Calculated Poisson's ratio, minimum direct gap, longitudinal speed of sound and transverse speed of sound of crystals of three elements

The table below lists the Poisson's ratio, minimum direct gap, longitudinal speed of sound and transverse speed of sound of 11 crystals of three elements, all calculated with PBEsol in VASP.

```
crystal,structure,Poisson's ratio,minimum direct gap (eV),longitudinal speed of sound (km/s),transverse speed of sound (km/s)
Sc3AlN4,P-43m,0.3596,2.5,8.1,3.790
LiScO2,R-3m,0.2486,3.8,7.7,4.478
AlIn2N3,Immm,0.2498,1.1,7.0,4.026
ScTaO4,P2_1,0.2880,3.2,6.7,3.663
AlIn3N4,Pmm2,0.3099,0.2,6.1,3.201
Sr6HfO8,Fm-3m,0.2398,3.7,5.7,3.311
BaLiH3,cubic perovskite,0.1149,2.5,5.0,3.280
Mg2TeSe,I-42d,0.3573,2.3,4.1,1.919
Sr4Te3S,Pm-3m,0.2427,1.7,3.9,2.260
GaAgTe2,I-42d,0.3359,0.3,3.5,1.734
SrAl2Te4,I422,0.2449,1.5,3.3,1.890
```

The longitudinal speed of sound ranges from 3.3 km/s for SrAl2Te4 to 8.1 km/s for Sc3AlN4. There is a general tendency in the table for the transverse speed of sound to be higher when the longitudinal speed of sound is higher. Sc3AlN4 and LiScO2 go against this trend. Sc3AlN4 has the higher longitudinal speed of sound of the two (8.1 km/s against 7.7 km/s), yet its transverse speed of sound, 3.790 km/s, is lower than that of LiScO2, 4.478 km/s. Taking the 4 crystals that contain tellurium as one group and the rest as another, the mean longitudinal speed of sound comes to 3.7 km/s and 6.6 km/s.